Table of change in volume per atom, maximum gap near the Fermi level and distance to the site's neighbours, calculated with PBE in CP2K, covering 6 point defects in crystals that contain chlorine.

```
crystal     crystal structure                                                                defect  change in volume (%)  max. gap near the Fermi level (eV)  mean distance to neighbours (Å)
SrCl2                    Pnnm                                            Br-doped, cell of 24 atoms                   1.0                                4.87                            3.070
Cs2AgBiCl6              Fm-3m                                            Si-doped, cell of 40 atoms                  −2.4                                1.51                            2.306
Ca2AsCl                  P3m1  Cu-doped, +1.5% biaxial strain in the (0001) plane, cell of 36 atoms                   0.7                                1.56                            2.779
Rb3Mn2Cl7              I4/mmm                                                               7.14% O                  −4.1                                0.81                            1.889
CsK3Cl4                  C2/m                                            Ba-doped, cell of 32 atoms                   1.3                                4.66                            3.155
AgCl                     R-3m                        6.25% S, −3% biaxial strain in the (111) plane                   0.4                                0.79                            2.587
```

- In crystals whose maximum gap near the Fermi level is larger, the change in volume per atom is mostly larger.
- The trend fails for Br-doped SrCl2 and Ba-doped CsK3Cl4. Although the maximum gap near the Fermi level of Br-doped SrCl2 is larger (4.87 eV, against 4.66 eV), its change in volume per atom is smaller, at 1.0 % against 1.3 %.
- The largest maximum gap near the Fermi level in the table is that of Br-doped SrCl2 (4.87 eV), the smallest that of AgCl with 6.25% S (0.79 eV).